The density of states near the Fermi level, surface energy, work function and mean nearest-neighbour distance of films with (110) faces that contain ruthenium

This table holds calculated values, not measured ones: the density of states near the Fermi level, surface energy, work function and mean nearest-neighbour distance of 9 films with (110) faces that contain ruthenium, obtained with PBEsol in VASP 6.6.1.

```
crystal	crystal structure	film	DOS within 0.2 eV of the Fermi level (states/eV per atom)	surface energy (J/m²)	work function (eV)	mean nearest-neighbour distance (Å)
V2RuMo(110)	Heusler	8.5 Å	0.84	3.1	4.76	2.52
NiRu(110)	P4/mmm	9.1 Å	1.50	2.9	4.99	2.50
TaAlRu2(110)	P4/mmm	6.5 Å	0.75	2.7	4.76	2.59
TaNbRu2(110)	P4/mmm	8.5 Å	0.98	2.7	4.74	2.63
Al2CoRu(110)	Heusler	6.2 Å	1.07	2.5	4.84	2.49
NbAlRu2(110)	P4/mmm	8.7 Å	0.55	2.5	4.64	2.58
Ti2AlRu(110)	P4/mmm	8.8 Å	0.91	2.0	4.55	2.59
NiRuSi2(110)	P4/mmm	6.2 Å	0.52	1.3	4.80	2.42
Fe2RuPb(110)	Heusler	6.5 Å	1.16	1.1	4.39	2.60
```

A larger mean nearest-neighbour distance usually goes with a smaller work function here. NiRu(110) and NiRuSi2(110) go against this: with 2.50 Å against 2.42 Å, NiRu(110) has the larger mean nearest-neighbour distance, while its work function (4.99 eV) is larger than that of NiRuSi2(110) (4.80 eV). I find the largest work function for NiRu(110), 4.99 eV, and the smallest for Fe2RuPb(110), 4.39 eV.